The elastic constant C11 and Young's modulus shown here for 12 crystals of the Cu3Au type are calculated values. GPAW was used, with PBE as the method.

| crystal | C11 (GPa) | Young's modulus (GPa) |
|---|---|---|
| FeNi3 | 281.9 | 252 |
| HfIr3 | 418.4 | 397 |
| MnZn3 | 126.2 | 121 |
| MgAg3 | 97.4 | 74 |
| Co3Pd | 277.9 | 253 |
| Cu3Au | 176.4 | 123 |
| YZr3 | 91.8 | 74 |
| Pd3Rh | 241.3 | 179 |
| Mg3Sc | 46.8 | 44 |
| Co3Ag | 234.9 | 204 |
| LuTl3 | 57.6 | 35 |
| YSn3 | 69.9 | 48 |

When the crystals are compared by Young's modulus, those with the higher values are mostly found to have a higher elastic constant C11 too. An exception is found for Co3Pd and FeNi3: the Young's modulus of Co3Pd is higher (253 GPa against 252 GPa), yet its elastic constant C11 is lower (277.9 GPa against 281.9 GPa). Among the listed crystals, the elastic constant C11 is highest for HfIr3, at 418.4 GPa, and lowest for Mg3Sc, at 46.8 GPa.